We calculated distance to the site's neighbours and change in volume per atom for 14 tungsten-doped crystals. The method was r2SCAN. The program was VASP. The results are listed below.

```json
[
  {"crystal": "TaVO5", "crystal structure": "Pnma", "defect": "W-doped, cell of 28 atoms", "mean distance to neighbours (Å)": 1.7762, "change in volume (%)": 2.04},
  {"crystal": "VRuCN", "crystal structure": "P3m1", "defect": "W-doped, cell of 32 atoms", "mean distance to neighbours (Å)": 2.0838, "change in volume (%)": 1.24},
  {"crystal": "TiMoN2", "crystal structure": "P6_3/mmc", "defect": "W-doped, cell of 32 atoms", "mean distance to neighbours (Å)": 2.1365, "change in volume (%)": 0.09},
  {"crystal": "TiNbC2", "crystal structure": "R-3m", "defect": "W-doped, cell of 28 atoms", "mean distance to neighbours (Å)": 2.1827, "change in volume (%)": -0.02},
  {"crystal": "Au", "crystal structure": "fcc", "defect": "W-doped, cell of 27 atoms", "mean distance to neighbours (Å)": 2.8747, "change in volume (%)": -0.22},
  {"crystal": "TaNbC2", "crystal structure": "R-3m", "defect": "W-doped, cell of 32 atoms", "mean distance to neighbours (Å)": 2.2212, "change in volume (%)": -0.47},
  {"crystal": "Ta2NbP3", "crystal structure": "Amm2", "defect": "W-doped, cell of 30 atoms", "mean distance to neighbours (Å)": 2.5017, "change in volume (%)": -0.70},
  {"crystal": "TaNb2C3", "crystal structure": "P-3m1", "defect": "W-doped, cell of 24 atoms", "mean distance to neighbours (Å)": 2.2172, "change in volume (%)": -0.71},
  {"crystal": "Nb2N", "crystal structure": "CdI2 type", "defect": "W-doped, cell of 27 atoms", "mean distance to neighbours (Å)": 2.1706, "change in volume (%)": -0.71},
  {"crystal": "CdTe", "crystal structure": "zinc blende", "defect": "W-doped, cell of 32 atoms", "mean distance to neighbours (Å)": 2.6437, "change in volume (%)": -0.76},
  {"crystal": "Zr2NbC2N", "crystal structure": "P-3m1", "defect": "W-doped, cell of 24 atoms", "mean distance to neighbours (Å)": 2.2483, "change in volume (%)": -0.85},
  {"crystal": "TiTaAl6", "crystal structure": "P4/mmm", "defect": "W-doped, cell of 32 atoms", "mean distance to neighbours (Å)": 2.7994, "change in volume (%)": -0.87},
  {"crystal": "NbCr2", "crystal structure": "cubic Laves", "defect": "W-doped, cell of 24 atoms", "mean distance to neighbours (Å)": 2.8729, "change in volume (%)": -0.94},
  {"crystal": "ZrV2", "crystal structure": "cubic Laves", "defect": "W-doped, cell of 24 atoms", "mean distance to neighbours (Å)": 2.9871, "change in volume (%)": -1.77}
]
```

- The distance to the site's neighbours ranges from 1.7762 Å for W-doped TaVO5 to 2.9871 Å for W-doped ZrV2.
- Crystals with a larger change in volume per atom mostly have a smaller distance to the site's neighbours.
- W-doped Au and W-doped Zr2NbC2N run against this tendency. The change in volume per atom of W-doped Au is larger, at −0.22 % against −0.85 %. Yet its distance to the site's neighbours is larger, at 2.8747 Å against 2.2483 Å.
- The mean distance to the site's neighbours is 2.1598 Å for the 4 crystals that contain nitrogen. For the remaining crystals it is 2.5077 Å.